## Crystals that contain oxygen: calculated density and Young's modulus

Using VASP 6.6.1, we computed the density and Young's modulus of 7 crystals that contain oxygen at the r2SCAN level. The results are listed in the table.

```
crystal                    density (g/cm³)  Young's modulus (GPa)
BaSbPO2 (P4/mmm)                       5.8                  145.6
SnSiO3 (cubic perovskite)              6.5                  331.1
MnO2 (Fd-3m)                           4.4                  185.9
BaZrO3 (cubic perovskite)              6.1                  252.1
MoPbO3 (cubic perovskite)              9.1                  147.4
BaWO3 (cubic perovskite)               9.2                  258.0
Si2GeO6 (Cm)                           4.8                  347.6
```

No systematic correlation between the density and the Young's modulus is apparent in these data. Although the density is almost identical for MoPbO3 (9.1 g/cm³) and BaWO3 (9.2 g/cm³), the Young's modulus differs markedly, at 147.4 GPa and 258.0 GPa, respectively.